The table lists 11 crystals that contain hafnium with their formation energy, volume per atom and density. We calculate all values with PBE in VASP 6.6.1.

```
crystal     structure  formation energy (eV/atom)  volume per atom (Å³)  density (g/cm³)
HfWSi2O8           Pm                      -2.490                  10.0              7.6
HfW2MoN4        P-3m1                      -0.530                  10.6             13.7
Hf2VC3         P2_1/m                      -0.753                  11.4             10.8
HfW3O8           P2/m                      -2.154                  11.8             10.1
HfTaC2         P4/nmm                      -0.841                  11.8             13.5
ZrHf2C3          Cmmm                      -0.983                  12.7             10.5
Sr2HfNbO6      P4/mmm                      -3.097                  13.8              6.5
Ba2Hf2N3F3      P-4m2                      -2.290                  15.8              7.7
HfTiSi2          R-3m                      -0.495                  17.8              6.6
SrLi2HfGe2      P-62m                      -0.469                  20.4              5.8
ZrHfTi2Se8       Cmm2                      -1.073                  24.9              5.5
```

The density and the volume per atom tend to move in opposite directions. A higher density usually goes with a smaller volume per atom. An exception is HfTaC2 against HfWSi2O8: HfTaC2 has the higher density of the two (13.5 g/cm³ against 7.6 g/cm³), yet its volume per atom of 11.8 Å³ is larger than that of HfWSi2O8 (10.0 Å³). The crystal HfTaC2 has the larger volume per atom, yet it is the denser one. Its atoms are heavier on average: 95.87 u against 45.54 u for HfWSi2O8. Density is mean atomic mass over volume per atom, so the heavier atoms decide the matter.